# Calculated shear modulus and density of crystals that contain nickel

Below are 9 crystals that contain nickel with their shear modulus and density, all calculated with PET-OMat-S using UPET.

| crystal | shear modulus (GPa) | density (g/cm³) |
|---|---|---|
| CoNi3PdPt3 (Pmm2) | 81.57 | 14.41 |
| MnCoNi3Pt3 (Pmmm) | 91.22 | 13.95 |
| NiPtGe (Pmn2_1) | 25.24 | 12.55 |
| Fe3CoNi5Pt3 (Pmm2) | 92.37 | 12.35 |
| Co5NiAg6 (P3m1) | 40.58 | 9.59 |
| Fe7Ni (Pmmm) | 71.13 | 8.11 |
| Ni2TeSe (P-3m1) | 23.36 | 7.93 |
| BaNiPdAs2 (P2_1/m) | 24.79 | 6.90 |
| Cs4MnNi3F12 (R-3m) | 23.11 | 4.87 |

Crystals with a higher density mostly have a higher shear modulus. CoNi3PdPt3 and Fe3CoNi5Pt3 go against it. Although the density of CoNi3PdPt3 (14.41 g/cm³) is higher than that of Fe3CoNi5Pt3 (12.35 g/cm³), its shear modulus (81.57 GPa) is lower than the 92.37 GPa of Fe3CoNi5Pt3. The mean density is 13.31 g/cm³ among the 4 crystals that contain platinum and 7.48 g/cm³ among the rest.